## Point defects in crystals that contain sulfur, calculated maximum gap near the Fermi level and change in volume per atom

Using GPAW with r2SCAN, we computed the maximum gap near the Fermi level and change in volume per atom of 7 point defects in crystals that contain sulfur. The table gives the values.

```
crystal     crystal structure                      defect  max. gap near the Fermi level (eV)  change in volume (%)
Pb3TeS2                 P-3m1  As-doped, cell of 24 atoms                                0.44                -2.592
Pb2SeS                 P4/nmm                     12.5% P                                0.33                -0.882
ZnS                    P6_3mc                     4.17% P                                2.43                 0.093
Li2S             antifluorite                    7.69% Cl                                3.90                 0.530
CdZnS2                   P3m1  Mg-doped, cell of 36 atoms                                1.95                 0.859
InAgS2                  I-42d  Pb-doped, cell of 32 atoms                                0.99                 3.489
Zn5CdSe3S3               P3m1                      20% Ga                                0.35                 3.715
```

In this table, the change in volume per atom and the maximum gap near the Fermi level showed no clear relation to each other. Of the crystals in the table, Li2S with 7.69% Cl had the largest maximum gap near the Fermi level (3.90 eV) and Pb2SeS with 12.5% P the smallest maximum gap near the Fermi level (0.33 eV).